**Distance to the site's neighbours and change in volume per atom of point defects in crystals that contain arsenic**

We calculated the distance to the site's neighbours and change in volume per atom of 10 point defects in crystals that contain arsenic with PET-OMat-S, using UPET, and list them in the table.

```
crystal      crystal structure                      defect  mean distance to neighbours (Å)  change in volume (%)
Ga3Sb2As                  P3m1   N-doped, cell of 24 atoms                            2.131                 -4.69
GaInSbAs                   R3m   S-doped, cell of 28 atoms                            2.622                 -2.07
Na2Mn2SbAs                P4mm  Mg-doped, cell of 24 atoms                            2.949                 -1.32
B3AsP2                    Imm2   S-doped, cell of 30 atoms                            2.018                 -1.30
Ga5Sb2AsP2                 R3m                    6.67% Zn                            2.549                 -0.69
FeMoAs2                 Pmn2_1                       25% W                            2.569                  0.15
Al7Sb3As2P2                R3m  Ge-doped, cell of 42 atoms                            2.474                  0.36
Al2GaAsP2                 Imm2  Mg-doped, cell of 30 atoms                            2.545                  1.25
Al2Ga3As2P3                 Cm                    11.1% Hg                            2.597                  1.40
Al4As3P                   Pmm2  Sb-doped, cell of 32 atoms                            2.633                  1.58
```

The largest change in volume per atom belongs to Sb-doped Al4As3P (1.58 %) and the smallest to N-doped Ga3Sb2As (-4.69 %). The change in volume per atom does not follow the distance to the site's neighbours in any clear way here. Among the crystals, 4 contain aluminium. Their change in volume per atom averages 1.15 %, while that of the others averages -1.65 %.